Each of the 15 films with (010) faces in the table was calculated with PET-OMat-S using UPET 0.3.1, and the columns give their mean nearest-neighbour distance and surface energy.

| crystal | crystal structure | film | mean nearest-neighbour distance (Å) | surface energy (J/m²) |
|---|---|---|---|---|
| Si2GeN4(010) | P2_1/m | 4.5 Å | 1.7056 | 2.5 |
| Zn2CdHg2Te5(010) | Imm2 | 4.5 Å | 2.6967 | 0.1 |
| HfVO4(010) | Pc | 4.9 Å | 1.9038 | 0.7 |
| Si7C(010) | Cm | 5.4 Å | 2.0910 | 1.2 |
| Ti4CN3(010) | C2/m | 4.5 Å | 2.0738 | 3.0 |
| GeSnN2(010) | Ima2 | 3.9 Å | 1.8858 | 0.9 |
| Si3Ge3SnC(010) | Cm | 7.6 Å | 2.1883 | 0.7 |
| GaInN2(010) | Cm | 8.4 Å | 1.9826 | 1.3 |
| Ta2W3Mo(010) | Cmm2 | 4.5 Å | 2.6251 | 2.7 |
| PdSi(010) | Pnma | 8.7 Å | 2.4127 | 1.2 |
| NiCu2Pt(010) | C2/m | 6.6 Å | 2.4967 | 2.0 |
| TiPtSi2(010) | Pmn2_1 | 10.9 Å | 2.5152 | 1.5 |
| Sc5InN6(010) | C2/m | 4.8 Å | 2.2092 | 2.9 |
| CaCl2(010) | Pnnm | 6.5 Å | 2.6779 | 0.2 |
| Nb5VN3(010) | Cm | 4.6 Å | 2.0179 | 2.4 |

Of the crystals listed, Ti4CN3(010) has the highest surface energy, 3.0 J/m², and Zn2CdHg2Te5(010) the lowest, 0.1 J/m². If the crystals are sorted by mean nearest-neighbour distance, their surface energy shows no clear pattern. Si3Ge3SnC(010) and Sc5InN6(010) have nearly the same mean nearest-neighbour distance (2.1883 Å and 2.2092 Å), but clearly different values of surface energy, 0.7 J/m² and 2.9 J/m².